## Table of band gap and formation energy: crystals that contain zinc

Below are band gap and formation energy of 11 crystals that contain zinc, all computed with PBE in GPAW.

| crystal | structure | band gap (eV) | formation energy (eV/atom) |
|---|---|---|---|
| Zr4ZnGeC2 | P-6m2 | 0.00 | -0.7294 |
| Zn2CdHgSe4 | P-42m | 0.30 | -0.5591 |
| Zn8Te3Se3S2 | Pm | 0.49 | -0.6030 |
| Zn4SiGeSn2O12 | R3 | 1.48 | -1.6008 |
| Zn3Pt3SnSb | Pmm2 | 0.00 | -0.2285 |
| HfZn4SnO8 | P2/m | 1.56 | -1.8411 |
| MgZn4CdO6 | Cm | 0.81 | -1.5451 |
| ZnAl4Pd | I422 | 0.00 | -0.2800 |
| Cs6ZnSe4 | P6_3mc | 1.47 | -1.0591 |
| ZnGeSeC | R3m | 0.00 | 0.1993 |
| Zn3TeSe2 | Imm2 | 0.93 | -0.6170 |

Of all entries, ZnGeSeC has the highest formation energy (0.1993 eV/atom) and HfZn4SnO8 the lowest (-1.8411 eV/atom). The band gap is mostly smaller where the formation energy is higher. Compare Zn2CdHgSe4 with Zr4ZnGeC2. With -0.5591 eV/atom, Zn2CdHgSe4 has the higher formation energy (against -0.7294 eV/atom), yet its band gap of 0.30 eV is larger than the 0.00 eV of Zr4ZnGeC2. Averaged over the 3 crystals that contain oxygen, the formation energy is -1.6623 eV/atom. Over the remaining crystals it is -0.4846 eV/atom.